The table below lists the mean nearest-neighbour distance and net spin moment per atom of 9 films with (001) faces, all calculated with PBE in VASP 6.6.1.

```
crystal,crystal structure,film,mean nearest-neighbour distance (Å),net moment per atom (μB)
Fe2Ru(001),Fmmm,12.4 Å,2.499,1.99
MnFe2(001),Fmmm,6.0 Å,2.407,1.81
Fe4B3(001),C2/c,7.5 Å,1.932,0.94
AlCo2Ni2Pt(001),–,"13 Å, Al at the surface",2.528,0.74
FeNiCu3(001),–,"11 Å, Fe at the surface",2.470,0.67
NiPd(001),Pmmn,5.4 Å,2.516,0.60
Ni2Pt3(001),–,"10 Å, Ni at the surface",2.595,0.56
Ti4AlSi3(001),–,"10 Å, Al at the surface",2.503,0.17
CrSi(001),P2_13,4.6 Å,2.262,0.00
```

- Of the crystals in the table, Fe2Ru(001) had the largest net spin moment per atom, at 1.99 μB, and CrSi(001) the smallest net spin moment per atom, at 0.00 μB.
- No clear connection between the net spin moment per atom and the mean nearest-neighbour distance was found in this set.
- Splitting the table gave a mean net spin moment per atom of 1.35 μB for the 4 crystals that contain iron and of 0.41 μB for the rest.